# Films that contain titanium: calculated mean nearest-neighbour distance and work function

We report the mean nearest-neighbour distance and work function of 10 films that contain titanium. Each value was calculated with PBEsol, as implemented in CP2K.

| crystal | crystal structure | film | mean nearest-neighbour distance (Å) | work function (eV) |
|---|---|---|---|---|
| Ti2CN(110) | P4/mmm | 6.4 Å | 2.077 | 3.61 |
| HfTi2CN2(010) | Immm | 6.6 Å | 2.120 | 3.11 |
| TiIrSi2(001) | P2_1/m | 6.0 Å | 2.390 | 4.99 |
| TiSi2(001) | – | 7 Å, Si at the surface | 2.461 | 4.60 |
| TiPtSi2(010) | Pmn2_1 | 16.4 Å | 2.502 | 4.08 |
| LaTiSi2(100) | Pmn2_1 | 7.5 Å | 2.594 | 3.35 |
| TiGe2(001) | Fddd | 4.4 Å | 2.601 | 4.10 |
| HfTiGe2(010) | P2_1/m | 11.4 Å | 2.604 | 3.70 |
| HfTiSi2(010) | – | 8 Å, Hf at the surface | 2.623 | 3.75 |
| TiAl3(100) | I4/mmm | 3.8 Å | 2.694 | 4.47 |

Across these crystals, the mean nearest-neighbour distance does not follow the work function in any clear way. Values of the work function lie between 3.11 eV, for HfTi2CN2(010), and 4.99 eV, for TiIrSi2(001). Crystals that contain hafnium, 3 in number, have a mean work function of 3.52 eV, whereas the others have one of 4.17 eV.